All values in the table below are results of calculations with PBE+D3(BJ) in VASP 6.6.1. They give the maximum shift of a host atom and defect formation energy of 20 point defects in crystals that contain tellurium.

<table>
<tr><th>crystal</th><th>crystal structure</th><th>defect</th><th>max. shift of a host atom (Å)</th><th>defect formation energy (eV)</th></tr>
<tr><td>WMoTeS3</td><td>P3m1</td><td>S-on-Mo antisite, cell of 24 atoms</td><td>0.137</td><td>5.9</td></tr>
<tr><td>Pt4Te3Se5</td><td>P3m1</td><td>Te-on-Pt antisite (site 1 of 4), cell of 36 atoms</td><td>0.314</td><td>1.6</td></tr>
<tr><td>W4Te3Se5</td><td>P3m1</td><td>Se-on-W antisite (site 2 of 4), cell of 36 atoms</td><td>0.337</td><td>3.5</td></tr>
<tr><td>BiSbTeSe2</td><td>R3m</td><td>Te vacancy, cell of 34 atoms</td><td>0.383</td><td>1.8</td></tr>
<tr><td>W4TeSe7</td><td>Cm</td><td>W vacancy (site 4 of 4), cell of 23 atoms</td><td>0.397</td><td>3.8</td></tr>
<tr><td>Te</td><td>C2</td><td>O interstitial, −2% biaxial strain in the (11-20) plane, cell of 25 atoms</td><td>0.450</td><td>-0.5</td></tr>
<tr><td>Nb4TeSe7</td><td>P3m1</td><td>Se vacancy (site 2 of 7), cell of 35 atoms</td><td>0.546</td><td>2.7</td></tr>
<tr><td>NbTeSe</td><td>Cm</td><td>Se-on-Te antisite (site 1 of 3), cell of 27 atoms</td><td>0.032</td><td>-0.7</td></tr>
<tr><td>Al2TeSe</td><td>R3m</td><td>Se vacancy, cell of 27 atoms</td><td>0.342</td><td>3.7</td></tr>
<tr><td>GaInTeSe</td><td>R3m</td><td>In vacancy, +1% biaxial strain in the (0001) plane, cell of 27 atoms</td><td>0.875</td><td>2.0</td></tr>
<tr><td>Ga4TeSeS2</td><td>P3m1</td><td>S vacancy (site 1 of 2), cell of 31 atoms</td><td>0.130</td><td>3.3</td></tr>
<tr><td>ReMoTeS3</td><td>P3m1</td><td>Re interstitial, cell of 25 atoms</td><td>1.646</td><td>2.9</td></tr>
<tr><td>TaMo3Te2S6</td><td>P-6m2</td><td>S vacancy (site 2 of 3), cell of 35 atoms</td><td>0.449</td><td>3.3</td></tr>
<tr><td>NbWTeS3</td><td>P3m1</td><td>W vacancy, cell of 23 atoms</td><td>0.087</td><td>6.0</td></tr>
<tr><td>BiSb3Te6</td><td>Cm</td><td>Bi-on-Sb antisite (site 2 of 3), cell of 30 atoms</td><td>0.077</td><td>-0.2</td></tr>
<tr><td>Pt2TeSeS2</td><td>Pm</td><td>Se interstitial, cell of 25 atoms</td><td>0.623</td><td>2.4</td></tr>
<tr><td>Sb2Te2Se</td><td>R3m</td><td>Se vacancy, cell of 34 atoms</td><td>0.105</td><td>1.7</td></tr>
<tr><td>Hf2TeSe2S</td><td>P3m1</td><td>Hf vacancy (next to 3 Se and 3 Te), cell of 23 atoms</td><td>0.346</td><td>4.8</td></tr>
<tr><td>ZnSnTeSe</td><td>R3m</td><td>Zn vacancy, cell of 27 atoms</td><td>1.353</td><td>0.7</td></tr>
<tr><td>BiSbTe3</td><td>R3m</td><td>Sb-on-Bi antisite, cell of 35 atoms</td><td>0.079</td><td>0.3</td></tr>
</table>

With respect to the maximum shift of a host atom, the extremes are the Re interstitial in ReMoTeS3 at 1.646 Å and the Se-on-Te antisite in NbTeSe at 0.032 Å. A relation between the maximum shift of a host atom and the defect formation energy is not apparent from these data. A similar maximum shift of a host atom does not imply a similar defect formation energy. For the O interstitial in Te and the S vacancy in TaMo3Te2S6 the maximum shift of a host atom is 0.450 Å and 0.449 Å, while the defect formation energy is -0.5 eV and 3.3 eV. Each defect is neutral, and its energy is computed for atoms exchanged with the pure elements.